The table below lists the elastic constant C12 and transverse speed of sound of 17 crystals of two elements, calculated with PBEsol in Quantum ESPRESSO.

```
crystal   structure  C12 (GPa)  transverse speed of sound (km/s)
AlN        wurtzite      137.0                               6.1
MnB2         P6/mmm      177.9                               5.7
TiB       rock salt       55.9                               4.4
V3Co          Pm-3n      126.3                               4.1
GaP        wurtzite       53.9                               3.5
Ti3Cu         Pm-3n       81.2                               3.2
GaF3           R-3c      -19.4                               3.2
Nb3Ir         Pm-3n      133.1                               3.0
SrSi2        P4_332       50.6                               3.0
TiMo3        P4/mmm      217.8                               3.0
HfIr3    Cu3Au type      235.3                               2.9
SrF2       fluorite       46.5                               2.8
NbSe          Pm-3m       34.7                               2.8
TaMo         P4/nmm      166.2                               2.7
Fe3Pt    Cu3Au type      181.9                               2.1
CdSe      rock salt       45.3                               2.1
TaHg3    Cu3Au type      112.0                               1.7
```

No crystal here exceeds AlN in transverse speed of sound, and none falls below TaHg3, whose value of 1.7 km/s compares with 6.1 km/s for AlN. Plotted against each other, the transverse speed of sound and the elastic constant C12 of these crystals scatter without a clear trend.